### Calculated band gap and formation energy for crystals of space group Cc that contain selenium

This table covers 8 crystals of space group Cc that contain selenium. Listed are band gap and formation energy, calculated at the HSE06 level with VASP 6.6.1.

| crystal | band gap (eV) | formation energy (eV/atom) |
|---|---|---|
| Ga2Te2Se | 2.1 | −0.51 |
| InCdAgSe3 | 0.9 | −0.61 |
| Ga2TeSeS | 2.8 | −0.65 |
| Ga2Se3 | 2.1 | −0.70 |
| AlGaTeSeS | 2.8 | −0.79 |
| Al2TeSeS | 3.5 | −0.94 |
| MgZn3Se4 | 2.6 | −1.00 |
| Mg2CdSe3 | 2.9 | −1.20 |

The highest formation energy in the table belongs to Ga2Te2Se at −0.51 eV/atom, the lowest to Mg2CdSe3 at −1.20 eV/atom. In most pairs of crystals, the one with the larger band gap has the lower formation energy. The tendency does not hold for Ga2TeSeS and MgZn3Se4. With band gap values of 2.8 eV and 2.6 eV, the formation energy of Ga2TeSeS is higher: −0.65 eV/atom against −1.00 eV/atom. Mean formation energy is −0.66 eV/atom for the 4 crystals that contain gallium and −0.94 eV/atom for the rest.